This entry lists 15 crystals of three elements together with their density, maximum zone-centre phonon frequency without LO shift and effective hole mass, which I obtained from rVV10 calculations in the unnamed plane-wave code.

| crystal | structure | density (g/cm³) | max. phonon at Γ, no LO shift (cm⁻¹) | hole mass (mₑ) |
|---|---|---|---|---|
| Ge2As2Te5 | P-3m1 | 5.927 | 176.0 | 0.126 |
| B6SbN5 | R32 | 3.013 | 1399.3 | 0.334 |
| B6PN5 | R32 | 2.182 | 1410.6 | 0.472 |
| GeSnS2 | P4mm | 4.311 | 200.3 | 0.492 |
| Ge2TeSe | Pmc2_1 | 5.265 | 194.1 | 0.504 |
| Ge7SnO8 | Cm | 4.582 | 631.1 | 0.553 |
| AlB5P6 | P-62m | 2.045 | 974.0 | 0.687 |
| Hf3TiS8 | P-3m1 | 5.289 | 327.6 | 0.754 |
| Sc2Ge2Te5 | P-3m1 | 5.414 | 227.2 | 0.815 |
| H3C3S | P2_1/c | 1.677 | 3025.3 | 0.903 |
| ZnPbS2 | P-6m2 | 4.940 | 324.8 | 1.168 |
| Y2Ge2Te5 | P-3m1 | 5.508 | 181.3 | 1.234 |
| CdHg3O4 | Pm | 9.971 | 525.6 | 1.290 |
| ZnSnS2 | P-6m2 | 3.683 | 347.3 | 1.315 |
| MgGe2Br6 | P-3m1 | 4.128 | 288.8 | 1.763 |

Crystals with a higher density mostly have a lower maximum zone-centre phonon frequency without LO shift, though not without exceptions. An exception I find is CdHg3O4, whose density (9.971 g/cm³) is higher than that of GeSnS2 (4.311 g/cm³) while its maximum zone-centre phonon frequency without LO shift (525.6 cm⁻¹) is higher than that of GeSnS2 (200.3 cm⁻¹). Averaged over the 7 crystals that contain germanium, the maximum zone-centre phonon frequency without LO shift is 271.3 cm⁻¹. For the rest it is 1041.8 cm⁻¹.